Computed values of maximum zone-centre phonon frequency without LO shift and bulk modulus, crystals of space group Pm that contain arsenic

The table below lists 13 crystals of space group Pm that contain arsenic with their maximum zone-centre phonon frequency without LO shift and bulk modulus. All values were calculated with MACE-MPA-0 in MACE.

| crystal | max. phonon at Γ, no LO shift (cm⁻¹) | bulk modulus (GPa) |
|---|---|---|
| In3SbAsP | 289.6 | 49.9 |
| Ga7SbAs8 | 245.9 | 51.4 |
| Ga4Sb2AsP | 328.4 | 55.8 |
| Mg4CdPdAs4 | 257.8 | 55.9 |
| Al4Ga4Sb3As5 | 333.6 | 59.6 |
| Ga7InAs8 | 247.2 | 59.7 |
| Ga3In3As4P2 | 328.5 | 60.1 |
| MnCoSb2As2 | 254.2 | 64.8 |
| Al4Sb2AsP | 383.4 | 65.9 |
| Ga2B2Sb3As | 443.0 | 69.7 |
| Al6As4PN | 591.2 | 83.9 |
| GaB2AsN4 | 855.6 | 181.0 |
| Fe3Rh3AsP2 | 368.4 | 187.5 |

The maximum zone-centre phonon frequency without LO shift is highest for GaB2AsN4 (855.6 cm⁻¹) and lowest for Ga7SbAs8 (245.9 cm⁻¹). On the whole, a higher bulk modulus tends to come with a higher maximum zone-centre phonon frequency without LO shift. An exception: Ga7InAs8 has a bulk modulus of 59.7 GPa and In3SbAsP one of 49.9 GPa, so the bulk modulus of Ga7InAs8 is higher. Even so, the maximum zone-centre phonon frequency without LO shift of Ga7InAs8 (247.2 cm⁻¹) is lower than that of In3SbAsP (289.6 cm⁻¹). MnCoSb2As2 and Ga4Sb2AsP form a further exception: MnCoSb2As2 has the higher bulk modulus of the two (64.8 GPa against 55.8 GPa), but its maximum zone-centre phonon frequency without LO shift is lower than that of Ga4Sb2AsP (254.2 cm⁻¹ against 328.4 cm⁻¹).